**Bromine-doped crystals that contain sulfur: maximum gap near the Fermi level and change in volume per atom**

Below are 12 bromine-doped crystals that contain sulfur. For each, maximum gap near the Fermi level and change in volume per atom were calculated with PBEsol, using the unnamed plane-wave code.

```
crystal       crystal structure                      defect  max. gap near the Fermi level (eV)  change in volume (%)
ZnCd5Se2S4                   Cm  Br-doped, cell of 24 atoms                               0.814                  3.43
Zn2SeS                   Pmn2_1  Br-doped, cell of 32 atoms                               1.387                  3.36
ZnS                         R3m  Br-doped, cell of 30 atoms                               1.882                  3.17
Cu2AgPS4                 Pmn2_1  Br-doped, cell of 32 atoms                               0.630                  2.72
CdCuAgSiS4                  I-4  Br-doped, cell of 32 atoms                               0.774                  2.71
InAgS2                   Pna2_1  Br-doped, cell of 32 atoms                               0.321                  2.54
Ga2Ag2TeS3                   C2  Br-doped, cell of 32 atoms                               0.575                  2.52
Cd4Te3S                    Pmm2  Br-doped, cell of 32 atoms                               0.454                  2.51
CdAg2SnSe2S2               Fmm2  Br-doped, cell of 32 atoms                               0.275                  2.18
MgCdSeS                    Pmm2  Br-doped, cell of 32 atoms                               1.472                  1.78
Mg2SeS                      R3m  Br-doped, cell of 32 atoms                               2.313                  1.62
MgBe4Se4S                  Imm2  Br-doped, cell of 50 atoms                               2.267                  0.89
```

The change in volume per atom is largest for Br-doped ZnCd5Se2S4 (3.43 %) and smallest for Br-doped MgBe4Se4S (0.89 %). The maximum gap near the Fermi level varies without clear relation to the change in volume per atom.